The table lists 14 crystals with the fcc structure with their mean nearest-neighbour distance and elastic constant C44. All values come from PBE calculations run in GPAW.

```
crystal  mean nearest-neighbour distance (Å)  C44 (GPa)
Fe                                      2.47      184.4
Ni                                      2.49      131.9
Rh                                      2.72      181.8
Ir                                      2.73      256.1
Ge                                      3.03       16.0
Li                                      3.06       11.4
Hf                                      3.17       67.8
Mg                                      3.19       23.8
Zr                                      3.20       48.4
Sc                                      3.26       31.4
Sn                                      3.41       15.4
Pb                                      3.56       17.2
Bi                                      3.56        8.6
Sr                                      4.26       10.8
```

Put the mean nearest-neighbour distance next to the elastic constant C44. Where the mean nearest-neighbour distance is larger, the elastic constant C44 is mostly lower. Not every pair follows this. For Zr, the mean nearest-neighbour distance is 3.20 Å, above the 3.03 Å of Ge. But the elastic constant C44 of Zr is 48.4 GPa, which is higher than the 16.0 GPa of Ge. Sc and Li are another case. Compare the mean nearest-neighbour distance first: 3.26 Å for Sc and 3.06 Å for Li. So Sc has the larger mean nearest-neighbour distance. Now the elastic constant C44: 31.4 GPa for Sc and 11.4 GPa for Li. So the elastic constant C44 of Sc is higher, which goes against the tendency.